For 7 crystals that contain germanium, mean nearest-neighbour distance and density of states near the Fermi level were calculated with r2SCAN using VASP. The results are tabulated below. The mean atomic mass column follows directly from each formula and was not calculated.

| crystal | structure | mean nearest-neighbour distance (Å) | mean atomic mass (u) | DOS within 0.2 eV of the Fermi level (states/eV per atom) |
|---|---|---|---|---|
| Pt4GePb | P-6m2 | 2.67 | 176.7 | 0.560 |
| Ge2Pb5C3 | Imm2 | 2.40 | 121.7 | 0.116 |
| HfW2Si3Ge3 | I4mm | 2.66 | 94.3 | 0.218 |
| SiGe5Sn2 | P3m1 | 2.50 | 78.6 | 0.073 |
| CoNiGe4 | R-3m | 2.42 | 68.0 | 0.287 |
| Ni2SiGe | P2_1 | 2.36 | 54.5 | 0.334 |
| ZrSi3Ge3C | R3m | 2.13 | 50.7 | 0.155 |

In most cases, the mean atomic mass increases as the mean nearest-neighbour distance does. An exception: the mean nearest-neighbour distance of SiGe5Sn2 is larger than that of Ge2Pb5C3 (2.50 Å against 2.40 Å), whereas its mean atomic mass is lower (78.6 u against 121.7 u). With almost equal mean nearest-neighbour distance, 2.40 Å for Ge2Pb5C3 and 2.42 Å for CoNiGe4, the two differ clearly in mean atomic mass: 121.7 u against 68.0 u.